The table lists the work function and surface energy of 12 films with (100) faces that contain antimony, calculated with PBEsol in GPAW 26.7.0.

```
crystal         crystal structure    film  work function (eV)  surface energy (J/m²)
Cs5Sr2Sb3(100)             I4/mmm   8.8 Å                 2.1                   0.30
NaZnSb(100)                P4/nmm  11.0 Å                 3.6                   0.43
Ga2In3Sb5(100)                 C2   5.0 Å                 4.1                   0.57
CeAuSb2(100)               P4/nmm   4.4 Å                 4.1                   0.95
AlSb(100)                   I-4m2  10.9 Å                 4.3                   0.54
MgSb2(100)                 P2_1/m   9.1 Å                 4.4                   0.53
GaNi2Sb(100)               Pmn2_1   3.7 Å                 4.5                   1.24
GaPd2Sb(100)               Pmn2_1   5.6 Å                 4.6                   1.17
GaPt2Sb(100)               Pmn2_1   5.7 Å                 4.8                   1.24
TaNbSb2(100)                 Imm2   3.7 Å                 4.8                   1.52
CoSbS(100)                 Pmn2_1   8.9 Å                 4.8                   1.31
Cu2Sb(100)                 P4/nmm   4.0 Å                 4.9                   0.88
```

For the work function, the extremes are Cu2Sb(100) at 4.9 eV and Cs5Sr2Sb3(100) at 2.1 eV. In most cases, a crystal with a higher surface energy also has a larger work function. GaNi2Sb(100) goes against this tendency. Its surface energy is higher than that of Cu2Sb(100) (1.24 J/m² against 0.88 J/m²), yet its work function, 4.5 eV, is smaller than the 4.9 eV of Cu2Sb(100).